The table below lists the outward shift of the neighbours, density of states near the Fermi level and maximum shift of a host atom of 13 point defects in crystals that contain aluminium, calculated with PBEsol in Quantum ESPRESSO.

```
crystal    crystal structure                                                       defect  mean outward shift of neighbours (Å)  DOS within 0.4 eV of the Fermi level (states/eV per atom)  max. shift of a host atom (Å)
Al2InPN2                P3m1             P-on-N antisite (next to 1 Al), cell of 24 atoms                                 0.576                                                       0.07                           0.58
AlCuTe2                P-3m1                          Te-on-Cu antisite, cell of 36 atoms                                 0.174                                                       0.25                           0.23
Ti3Al8Mo                Imm2                   Al vacancy (site 7 of 8), cell of 23 atoms                                -0.005                                                       0.56                           0.17
Al3CoNiIr               P4mm                          Ir-on-Co antisite, cell of 24 atoms                                 0.033                                                       0.39                           0.06
Ti4Nb3Al9             P4/mmm  Nb-on-Al antisite (next to 8 Al and 4 Ti), cell of 32 atoms                                 0.028                                                       0.61                           0.11
Ti2AlCu                 Pmmm                          Cu-on-Al antisite, cell of 32 atoms                                -0.021                                                       0.98                           0.03
VAlFeCo                F-43m                                 Co vacancy, cell of 31 atoms                                -0.079                                                       0.80                           0.09
AlCu3                   Pmmn                          Cu-on-Al antisite, cell of 32 atoms                                -0.013                                                       0.31                           0.02
AlCo                    R-3m                          Al-on-Co antisite, cell of 32 atoms                                 0.041                                                       0.84                           0.11
Zr2AlC              P6_3/mmc                                  C vacancy, cell of 31 atoms                                 0.062                                                       0.48                           0.06
Al4RhRu3               Im-3m                                 Al vacancy, cell of 31 atoms                                -0.049                                                       0.74                           0.07
AlNiCu                  P3m1                          Ni-on-Cu antisite, cell of 27 atoms                                -0.014                                                       0.60                           0.03
Ti3Al5                  Pmmm                   Al vacancy (site 2 of 4), cell of 31 atoms                                -0.022                                                       0.64                           0.09
```

- As a tendency, a larger outward shift of the neighbours went with a lower density of states near the Fermi level in this table.
- An exception to this was found in the Al-on-Co antisite in AlCo compared with the Ni-on-Cu antisite in AlNiCu: 0.041 Å against -0.014 Å for the outward shift of the neighbours, which is larger for the Al-on-Co antisite in AlCo, but 0.84 states/eV per atom against 0.60 states/eV per atom for the density of states near the Fermi level, which is higher for the Al-on-Co antisite in AlCo.
- The density of states near the Fermi level was highest for the Cu-on-Al antisite in Ti2AlCu (0.98 states/eV per atom) and lowest for the P-on-N antisite in Al2InPN2 (0.07 states/eV per atom).